# Computed values of lattice parameter c, mean nearest-neighbour distance and lattice parameter b for crystals of space group P2/c

The table below lists the lattice parameter c, mean nearest-neighbour distance and lattice parameter b of 11 crystals of space group P2/c, as I calculated them with r2SCAN+rVV10 in the unnamed code. Unlike the other columns, the mean atomic mass comes from the formula, not from the calculations.

| crystal | c (Å) | mean nearest-neighbour distance (Å) | b (Å) | mean atomic mass (u) |
|---|---|---|---|---|
| YTaO4 | 5.29 | 1.97 | 5.4267 | 55.6 |
| MgWO4 | 4.91 | 1.87 | 5.6655 | 45.4 |
| ZnMoO4 | 4.86 | 1.85 | 5.7082 | 37.6 |
| SnSiO3 | 5.36 | 1.73 | 4.7299 | 39.0 |
| LaTaO4 | 5.47 | 2.00 | 5.6862 | 64.0 |
| NbNiO4 | 5.01 | 1.88 | 5.4150 | 35.9 |
| NiWSe4 | 6.05 | 2.41 | 6.9350 | 93.1 |
| TaInO4 | 5.15 | 1.96 | 5.7785 | 60.0 |
| MnWO4 | 4.97 | 1.88 | 5.7229 | 50.5 |
| HfCl4 | 6.17 | 2.38 | 7.3129 | 64.1 |
| TaGaO4 | 4.95 | 1.92 | 5.5581 | 52.4 |

Crystals with a larger lattice parameter b mostly have a higher mean atomic mass as well. The tendency does not hold for ZnMoO4 and YTaO4. The lattice parameter b of ZnMoO4 is larger (5.7082 Å against 5.4267 Å), but its mean atomic mass (37.6 u) is lower than that of YTaO4 (55.6 u). The same break occurs between MnWO4 and LaTaO4, too. In my data MnWO4 has a lattice parameter b of 5.7229 Å and LaTaO4 one of 5.6862 Å, so the lattice parameter b of MnWO4 is larger. Even so, the mean atomic mass of MnWO4 comes out at 50.5 u, which is lower than the 64.0 u of LaTaO4.